How sheets that contain germanium differ in minimum direct gap and ionisation energy

Here are 6 sheets that contain germanium, with their minimum direct gap and ionisation energy as calculated with HSE06 using VASP 6.6.1. The structures themselves come from an earlier relaxation with PBE+D3(BJ).

| crystal | form | minimum direct gap (eV) | ionisation energy (eV) |
|---|---|---|---|
| Ge2CO2 | 4 layers | 2.837 | 8.4 |
| MgGeBr6 | single layer | 2.668 | 7.9 |
| GeAsSe | 3 layers | 2.428 | 6.1 |
| ZrGeTe4 | single layer | 1.339 | 5.1 |
| GaGeTe | 2 layers | 1.212 | 5.0 |
| GeSeS | 2 layers | 1.188 | 6.3 |

As a rule, minimum direct gap and ionisation energy rise together in this table. ZrGeTe4 and GeSeS go against this tendency. ZrGeTe4 has the larger minimum direct gap (1.339 eV against 1.188 eV), yet its ionisation energy is lower than that of GeSeS: 5.1 eV compared with 6.3 eV. Ge2CO2 tops the list for ionisation energy with 8.4 eV, while GaGeTe comes last with 5.0 eV.